Calculated with MACE-MPA-0 in MACE 0.3.16, the bulk modulus and elastic constant C33 of 13 crystals that contain hafnium are set out below.

<table>
<tr><th>crystal</th><th>structure</th><th>bulk modulus (GPa)</th><th>C33 (GPa)</th></tr>
<tr><td>ZrHf2Nb2N5</td><td>R-3m</td><td>283.4</td><td>385</td></tr>
<tr><td>HfSi5N8</td><td>R-3m</td><td>263.5</td><td>549</td></tr>
<tr><td>Zr2Hf2CN3</td><td>P3m1</td><td>249.0</td><td>507</td></tr>
<tr><td>ZrHf2VN4</td><td>P3m1</td><td>242.4</td><td>494</td></tr>
<tr><td>Zr2Hf2SnO10</td><td>R-3m</td><td>242.2</td><td>295</td></tr>
<tr><td>HfTa3As2C2</td><td>P3m1</td><td>226.8</td><td>322</td></tr>
<tr><td>HfTaAl4C5</td><td>R3m</td><td>219.2</td><td>345</td></tr>
<tr><td>Hf4AlN3</td><td>P6_3/mmc</td><td>196.2</td><td>294</td></tr>
<tr><td>HfAlCo2</td><td>P4/mmm</td><td>174.8</td><td>276</td></tr>
<tr><td>Zr2HfSi3C6</td><td>P31m</td><td>161.7</td><td>236</td></tr>
<tr><td>BaSrHf6O12</td><td>R3m</td><td>121.2</td><td>186</td></tr>
<tr><td>EuHfSO2</td><td>P4/mmm</td><td>99.8</td><td>118</td></tr>
<tr><td>HfHgO3</td><td>R32</td><td>46.1</td><td>70</td></tr>
</table>

- On the whole, a higher bulk modulus goes with a higher elastic constant C33.
- Compare ZrHf2Nb2N5 with Zr2Hf2CN3: the bulk modulus is 283.4 GPa for ZrHf2Nb2N5 and 249.0 GPa for Zr2Hf2CN3, so higher for ZrHf2Nb2N5, whereas the elastic constant C33 of ZrHf2Nb2N5, 385 GPa, is lower than that of Zr2Hf2CN3, 507 GPa.
- The bulk modulus ranges from 46.1 GPa for HfHgO3 to 283.4 GPa for ZrHf2Nb2N5.
- Compare ZrHf2VN4 and Zr2Hf2SnO10: the bulk modulus differs little (242.4 GPa against 242.2 GPa), while the elastic constant C33 differs markedly (494 GPa against 295 GPa).
- Averaged over the 4 crystals that contain oxygen, the bulk modulus is 127.3 GPa. For the others the mean is 224.1 GPa.